**Overview of the densities of states near the Fermi level of crystals that contain tantalum**

The following table contains calculated densities of states near the Fermi level for 8 crystals that contain tantalum. The calculations were done with optB88-vdW in CP2K. I took the geometries from a prior relaxation with PBE+D3(BJ). The mean atomic mass in the table is not a result of the calculations but follows directly from the chemical formula.

| crystal | structure | DOS within 0.2 eV of the Fermi level (states/eV per atom) | mean atomic mass (u) |
|---|---|---|---|
| Ta2WS6 | Cm | 0.5 | 82 |
| TaSe2 | P6_3/mmc | 0.8 | 113 |
| TaNbPdS6 | Cm | 0.2 | 64 |
| LiTa2S4 | P-3m1 | 0.4 | 71 |
| TaPtSe4 | P2/m | 0.6 | 115 |
| TaSe2 | CdI2 type | 0.5 | 113 |
| ZrHfTaS6 | Cm | 0.3 | 71 |
| TaWSe3S | P3m1 | 0.4 | 106 |

I obtain the highest density of states near the Fermi level for TaSe2 (P6_3/mmc), with 0.8 states/eV per atom, and the lowest for TaNbPdS6, with 0.2 states/eV per atom. Crystals with a higher mean atomic mass tend to have a higher density of states near the Fermi level as well, although the trend is not without exceptions. This does not hold for TaPtSe4 and TaSe2 (P6_3/mmc). Although the mean atomic mass of TaPtSe4 is higher (115 u compared with 113 u), its density of states near the Fermi level of 0.6 states/eV per atom is lower than the 0.8 states/eV per atom of TaSe2 (P6_3/mmc).